## Crystals of three elements: calculated shear modulus, elastic constant C12 and minimum optical phonon frequency

Using PET-OMat-S in UPET 0.3.1, we calculate the shear modulus, elastic constant C12 and minimum optical phonon frequency for each of 15 crystals of three elements. The table shows the values.

```
crystal,structure,shear modulus (GPa),C12 (GPa),min. optical phonon at Γ (cm⁻¹)
Mg2Re2O7,Fd-3m,70.01,104,-242.0
Sc5Ga2N7,R-3m,125.97,114,-147.5
La3ScAg4,Im-3m,19.29,44,-33.6
PdPt3Bi8,R-3,16.77,54,16.6
CdNiSe2,R3m,8.28,48,45.1
CuAgSn2,P-3m1,17.37,55,77.5
GeSn5N8,I-4,45.00,84,79.2
ZrW5N6,P-31m,219.89,247,112.7
ZrHfN2,I4_1/amd,133.06,117,118.0
NbZn2Fe,P4/mmm,51.60,80,128.0
GaFe2Co3,P4/mmm,78.80,143,135.3
MnFePd2,I-4m2,44.80,145,142.8
AlInPt,half-Heusler,23.56,93,154.4
ZnBe4Ag,F-43m,89.60,57,157.8
ScTaC2,R-3m,171.97,114,167.9
```

Sorting the rows by shear modulus shows that the elastic constant C12 mostly grows along with it, so a higher shear modulus tends to mean a higher elastic constant C12. ZnBe4Ag and MnFePd2 go against this tendency: ZnBe4Ag has the higher shear modulus (89.60 GPa against 44.80 GPa), yet its elastic constant C12 is lower, 57 GPa against 145 GPa. The 4 crystals that contain nitrogen have a mean shear modulus of 130.98 GPa, the others one of 53.82 GPa. We list imaginary phonon frequencies as negative numbers in the table. Where one appears, the structure is not stable in this form.